This table lists mean nearest-neighbour distance and surface energy for 14 films that contain niobium, all calculated with PET-OMAD-S in UPET.

```
crystal          crystal structure    film  mean nearest-neighbour distance (Å)  surface energy (J/m²)
TaNbSb2(010)                  Imm2   7.4 Å                                 2.75                    1.8
HfNb2(11-20)                 P-3m1   9.4 Å                                 2.74                    1.8
NbMo(010)                     Cmmm  13.6 Å                                 2.71                    2.6
NbMo5(010)                    Cmmm  20.0 Å                                 2.69                    3.0
NbGa3(100)                  I4/mmm   5.7 Å                                 2.66                    1.6
Ta2NbGe6(001)                 C222  13.6 Å                                 2.63                    1.8
NbSi2(0001)                 P6_222   6.6 Å                                 2.55                    2.1
Ta2NbC3(001)                  Immm  14.3 Å                                 2.18                    3.5
HfTiNbC3(110)                 I4mm   8.9 Å                                 2.15                    1.8
Nb2CN(110)                  P4/mmm   4.4 Å                                 2.13                    1.3
Zr2Ti2NbN5(010)               Immm   4.4 Å                                 2.12                    1.2
TiNbC2(110)                 P4/mmm   4.4 Å                                 2.08                    1.8
TaNbC2(11-20)                P-6m2   9.2 Å                                 2.07                    2.3
NbMoN2(11-20)                P-6m2   5.9 Å                                 2.05                    1.9
```

There's no obvious trend connecting surface energy with mean nearest-neighbour distance in these data. The largest mean nearest-neighbour distance in the table belongs to TaNbSb2(010), at 2.75 Å, and the smallest to NbMoN2(11-20), at 2.05 Å.